Here you find 11 crystals that contain tantalum. For each of them, the Young's modulus, mean nearest-neighbour distance and longitudinal speed of sound were calculated with SevenNet-0 in SevenNet, and the table shows the results.

```
crystal,Young's modulus (GPa),mean nearest-neighbour distance (Å),longitudinal speed of sound (km/s)
Hf5TaN6 (Amm2),296.09,2.25,5.7
Ta5MoC6 (C2/m),292.86,2.21,5.9
TaNbO4 (Pmn2_1),181.68,2.00,6.1
TaNb3O8 (Cmmm),176.94,2.03,6.8
TaNbSiC (R3m),174.71,2.33,5.6
Ta2WSi6 (C222),174.39,2.56,5.5
TaNb5As2P4 (Imm2),167.05,2.55,5.8
HfTiTaCo9 (P4mm),141.69,2.54,4.8
TiTaNb2Co8 (P3m1),134.25,2.49,5.4
Ta2WMo (Immm),121.74,2.77,4.4
TaNbMo4 (F-43m),77.22,2.79,4.8
```

The mean nearest-neighbour distance ranges from 2.00 Å for TaNbO4 to 2.79 Å for TaNbMo4. As a tendency, a crystal with a larger mean nearest-neighbour distance has a lower longitudinal speed of sound. Not every pair fits. Take Ta2WSi6 (mean nearest-neighbour distance 2.56 Å, longitudinal speed of sound 5.5 km/s) and HfTiTaCo9 (mean nearest-neighbour distance 2.54 Å, longitudinal speed of sound 4.8 km/s): Ta2WSi6 has the larger mean nearest-neighbour distance, yet its longitudinal speed of sound is higher.